For this exercise we take 11 crystals of three elements and tabulate their volumes per atom, values that were calculated with r2SCAN+D3(BJ)-ATM using the unnamed plane-wave code. Only the mean atomic mass does not stem from the calculations, since the formula already determines it.

<table>
<tr><th>crystal</th><th>structure</th><th>volume per atom (Å³)</th><th>mean atomic mass (u)</th></tr>
<tr><td>Si2SnO6</td><td>C2</td><td>13.73</td><td>30</td></tr>
<tr><td>KMgF3</td><td>cubic perovskite</td><td>12.50</td><td>24</td></tr>
<tr><td>LiGaO2</td><td>R-3m</td><td>8.71</td><td>27</td></tr>
<tr><td>Ge3SnS8</td><td>I-42m</td><td>23.32</td><td>49</td></tr>
<tr><td>NaYO2</td><td>R-3m</td><td>13.63</td><td>36</td></tr>
<tr><td>Cu2GeS3</td><td>Cc</td><td>18.05</td><td>49</td></tr>
<tr><td>NbMoSe4</td><td>Pmma</td><td>21.50</td><td>84</td></tr>
<tr><td>MgSiO3</td><td>Ibam</td><td>13.88</td><td>20</td></tr>
<tr><td>NbMoS4</td><td>P-6m2</td><td>18.88</td><td>53</td></tr>
<tr><td>In3Sb2As</td><td>Imm2</td><td>32.46</td><td>110</td></tr>
<tr><td>LaAlO3</td><td>cubic perovskite</td><td>10.79</td><td>43</td></tr>
</table>

The volume per atom is largest for In3Sb2As, at 32.46 Å³, and smallest for LiGaO2, at 8.71 Å³. If we order the crystals by mean atomic mass, the volume per atom mostly increases along the list, so a higher mean atomic mass tends to come with a larger volume per atom. A case that runs against it is LaAlO3, whose mean atomic mass of 43 u exceeds the 20 u of MgSiO3, while its volume per atom of 10.79 Å³ is smaller than the value for MgSiO3, 13.88 Å³. The 5 crystals that contain oxygen have a mean volume per atom of 12.15 Å³, while the others average 21.12 Å³.